## Crystals of space group P-3m1: birefringence and refractive index

Birefringence and refractive index of 16 crystals of space group P-3m1, from PBEsol calculations in the unnamed code. Mean atomic mass follows from the formula, not from the calculations.

```
crystal,"birefringence, extraordinary less ordinary index",long-wavelength refractive index,mean atomic mass (u)
Cs3SrPb2Cl9,-0.011,1.80,81
Cs3Sr2PbCl9,-0.006,1.69,73
La2O3,-0.016,2.21,65
Ba3HfSn2O9,-0.002,2.16,65
Ba3ZrSn2O9,-0.004,2.17,59
Ba3TiSn2O9,-0.009,2.27,56
Ba3Ti2SnO9,-0.023,2.39,51
Cs2LiGaF6,-0.007,1.51,46
Y2O3,-0.042,2.12,45
BaSrCa2Nb2O9,-0.200,2.00,42
K2Al2Sb2O7,-0.116,1.79,38
K3NaTe2O8,0.023,1.67,37
SrCa3Nb2O9,-0.187,2.00,36
Ca2MgO3,-0.003,1.94,25
MgBe2P2,0.054,3.13,21
MgBe2N2,0.077,2.17,14
```

MgBe2N2 tops the table in birefringence with 0.077, and BaSrCa2Nb2O9 comes last with -0.200. Mean atomic mass and birefringence show no clear relation in this table.

Some of these crystals exist only on paper, and calculations of this kind cannot tell whether they can be made.